Band gaps of crystals of two elements

For 12 crystals of two elements, we calculated the band gaps. The calculations used sX-LDA and were carried out in VASP 6.6.1. The geometries used here were relaxed in advance with r2SCAN. No calculation was needed for the mean atomic mass. The chemical formula fixes it.

```
crystal              band gap (eV)  mean atomic mass (u)
AlN (R3m)                     4.84                  20.5
K2O (antifluorite)            2.69                  31.4
Y2O3 (P-3m1)                  5.51                  45.2
HfO2 (P4_2/nmc)               5.95                  70.2
Sn2C (antifluorite)           0.00                  83.1
HgS (R3m)                     0.23                 116.3
HgS (P4_2/mnm)                0.33                 116.3
HgS (P3_221)                  1.99                 116.3
HgSe (rock salt)              0.00                 139.8
RhW (P4/mmm)                  0.00                 143.4
Hf4O (Pm-3m)                  0.00                 146.0
HfIr (P4/mmm)                 0.00                 185.4
```

Crystals that contain oxygen number 4 here. They have a mean band gap of 3.54 eV, while the others have one of 0.92 eV. Look down the table, and a pattern appears. A higher mean atomic mass generally goes with a smaller band gap. HfO2 and AlN break the pattern. The mean atomic mass of HfO2, 70.2 u, is higher than the 20.5 u of AlN. Even so, its band gap is larger: 5.95 eV against 4.84 eV.